Calculations with tblite at the GFN1-xTB level yielded the minimum optical phonon frequency, estimated Vickers hardness and elastic constant C44 reported below for 15 crystals of space group R3m.

\begin{tabular}{lrrr}
\hline
crystal & min. optical phonon at Γ (cm⁻¹) & estimated Vickers hardness (GPa) & C44 (GPa) \\
\hline
In7As5P2 & 12 & 2.45 & 13.6 \\
In5P4N & 32 & 3.64 & 19.9 \\
Si2Ge2Sn & 27 & 4.08 & 24.0 \\
Al3Ga2As5 & 35 & 4.34 & 25.2 \\
Al7As5P2 & 33 & 4.62 & 26.2 \\
Ga7As5P2 & 31 & 4.88 & 28.8 \\
GaInP2 & 54 & 4.91 & 29.2 \\
Al3GaInP5 & 45 & 5.17 & 30.4 \\
Ga7As3P4 & 34 & 5.30 & 31.4 \\
GaAlP2 & 83 & 5.76 & 33.3 \\
B4SbAsP2 & 82 & 17.45 & 101.2 \\
B5P4N & 141 & 19.52 & 129.1 \\
B5P3N2 & 151 & 22.59 & 146.6 \\
AlB4N5 & 163 & 31.86 & 172.2 \\
GaB4N5 & 135 & 32.72 & 187.0 \\
\hline
\end{tabular}

The elastic constant C44 is highest for GaB4N5 (187.0 GPa) and lowest for In7As5P2 (13.6 GPa). Every crystal occupies the same position in the order by estimated Vickers hardness as in the order by elastic constant C44. Averaged over the 5 crystals that contain boron, the elastic constant C44 is 147.2 GPa, compared with 26.2 GPa for the others. Replacing one element by its heavier group neighbour does not change the elastic constant C44 in a consistent direction along the series Al7As5P2 26.2 GPa, Ga7As5P2 28.8 GPa, In7As5P2 13.6 GPa.